Calculated elastic constant C12 and Grüneisen parameter of crystals that contain aluminium

Calculations with PBEsol in VASP were made for 13 crystals that contain aluminium, and the elastic constant C12 and Grüneisen parameter obtained from them are listed below.

<table>
<tr><th>crystal</th><th>C12 (GPa)</th><th>Grüneisen parameter at 300 K</th></tr>
<tr><td>AlCuRu (half-Heusler)</td><td>151.79</td><td>1.8</td></tr>
<tr><td>V2Al (I4/mmm)</td><td>139.28</td><td>1.2</td></tr>
<tr><td>NbAl3 (I4/mmm)</td><td>101.19</td><td>1.5</td></tr>
<tr><td>TiAlAg (P6_3/mmc)</td><td>91.37</td><td>1.8</td></tr>
<tr><td>TiAl (P-3m1)</td><td>75.59</td><td>1.4</td></tr>
<tr><td>Al2InP2N (I-4m2)</td><td>68.75</td><td>0.6</td></tr>
<tr><td>Al3Ag (P4/mmm)</td><td>66.84</td><td>2.2</td></tr>
<tr><td>Al2GaInP4 (P-42m)</td><td>61.75</td><td>0.5</td></tr>
<tr><td>AlGa2InP4 (I-42m)</td><td>59.27</td><td>0.6</td></tr>
<tr><td>Al2GaP3 (P3m1)</td><td>54.70</td><td>0.5</td></tr>
<tr><td>BaAlSiH (P3m1)</td><td>33.46</td><td>1.1</td></tr>
<tr><td>Al2GaSbAs2 (I-4m2)</td><td>25.24</td><td>0.6</td></tr>
<tr><td>Al3InSb4 (P-4m2)</td><td>23.03</td><td>0.5</td></tr>
</table>

In most cases, a crystal with a larger Grüneisen parameter than another also had a higher elastic constant C12. One exception was Al3Ag: its Grüneisen parameter was larger than that of V2Al (2.2 against 1.2), yet its elastic constant C12, 66.84 GPa, was lower than the 139.28 GPa of V2Al. Whether every one of these crystals could be made was not settled by such calculations. Some were known only on paper.